### Minimum direct gap, mean nearest-neighbour distance, electron affinity and ionisation energy of films that contain magnesium

Calculated with r2SCAN in the unnamed plane-wave code: minimum direct gap, mean nearest-neighbour distance, electron affinity and ionisation energy for 13 films that contain magnesium.

| crystal | crystal structure | film | minimum direct gap (eV) | mean nearest-neighbour distance (Å) | electron affinity (eV) | ionisation energy (eV) |
|---|---|---|---|---|---|---|
| MgNiO3(0001) | R-3 | 9.0 Å | 1.792 | 1.88 | 6.3 | 8.1 |
| Mg2ZnHgO4(010) | Amm2 | 12.0 Å | 0.895 | 1.97 | 4.8 | 5.7 |
| Mg5Zn2O7(110) | – | 10 Å, Zn at the surface | 1.810 | 2.06 | 4.2 | 5.9 |
| Mg2TaN3(010) | C2/m | 13.9 Å | 0.567 | 2.07 | 4.1 | 4.7 |
| MgTiO3(11-20) | R3c | 10.1 Å | 3.281 | 1.88 | 4.0 | 7.3 |
| Mg2InCuS4(100) | I-42m | 14.0 Å | 1.565 | 2.38 | 3.7 | 5.2 |
| Mg2Si(311) | antifluorite | 11.4 Å | 0.212 | 2.59 | 3.5 | 3.7 |
| Mg2ZnO3(11-20) | P-3m1 | 4.5 Å | 1.006 | 2.03 | 3.4 | 4.4 |
| MgHgTe2(11-20) | R3m | 4.6 Å | 2.290 | 2.74 | 3.4 | 5.7 |
| MgZnO2(11-20) | P3m1 | 9.9 Å | 2.600 | 1.93 | 3.2 | 5.8 |
| MgGeO3(10-11) | R-3 | 8.2 Å | 3.084 | 1.85 | 3.1 | 6.1 |
| MgSiN2(11-20) | P3m1 | 9.3 Å | 2.161 | 1.76 | 2.7 | 4.8 |
| La2MgHfO6(11-20) | R-3 | 11.4 Å | 4.356 | 2.09 | 1.7 | 6.0 |

On the whole, ionisation energy follows minimum direct gap: the larger the minimum direct gap, the higher the ionisation energy, with exceptions. One exception: the minimum direct gap of MgZnO2(11-20) is larger than that of MgNiO3(0001), 2.600 eV against 1.792 eV, yet its ionisation energy, 5.8 eV, is lower than 8.1 eV. Minimum direct gap is almost the same for MgNiO3(0001) and Mg5Zn2O7(110), 1.792 eV and 1.810 eV, while ionisation energy differs clearly: 8.1 eV against 5.9 eV. Of all entries, La2MgHfO6(11-20) has the largest minimum direct gap, 4.356 eV, and Mg2Si(311) the smallest minimum direct gap, 0.212 eV.